Density and bulk modulus calculated for crystals of space group P4/mmm that contain nitrogen

The table below gives the density and bulk modulus of 9 crystals of space group P4/mmm that contain nitrogen. All values were obtained from MACE-MPA-0 calculations carried out in MACE.

```
crystal   density (g/cm³)  bulk modulus (GPa)
Ca3AlN3               2.7               73.70
LaMgNO                5.3               99.85
YSc2InN4              5.7              181.16
NbSiCN                5.7              241.98
Ni8CN                 8.1              217.49
ZrRuN2                8.2              277.56
HfGeN2                9.7              163.41
TaNbCN               11.2              335.42
Hf3NbN4              12.3              285.94
```

- Of the crystals considered, Hf3NbN4 has the highest density, at 12.3 g/cm³, whereas Ca3AlN3, at 2.7 g/cm³, has the lowest.
- Broadly speaking, the bulk modulus follows the density: where one is higher, the other is usually higher.
- This tendency is not without exceptions. HfGeN2 has a higher density than NbSiCN (9.7 g/cm³ against 5.7 g/cm³), yet its bulk modulus is lower (163.41 GPa against 241.98 GPa).
- The 3 crystals that contain niobium have a mean density of 9.7 g/cm³, compared with 6.6 g/cm³ for the remainder.